This table holds band gap, mean nearest-neighbour distance and density for 7 crystals of space group I-4m2, each obtained from LAK calculations run in VASP 6.6.1.

```
crystal   band gap (eV)  mean nearest-neighbour distance (Å)  density (g/cm³)
TaVO4             0.000                               1.9932            6.572
Al2BP3            1.595                               2.2206            2.474
Ga2BP3            1.284                               2.2230            3.800
In2BP3            0.864                               2.3445            4.365
In5Sb3N2          0.000                               2.5360            5.833
Cd2HgS3           1.052                               2.5912            5.354
In5As2P3          0.853                               2.6179            4.847
```

Going down the group gives a band gap that drops at each step: Al2BP3 1.595 eV, Ga2BP3 1.284 eV, In2BP3 0.864 eV. Crystals with a higher density mostly have a smaller band gap. The trend breaks for Cd2HgS3 and In2BP3. Although the density of Cd2HgS3 is higher, at 5.354 g/cm³ against 4.365 g/cm³, its band gap of 1.052 eV is larger than the 0.864 eV of In2BP3. The 4 crystals that contain phosphorus have a mean band gap of 1.149 eV, the others one of 0.351 eV.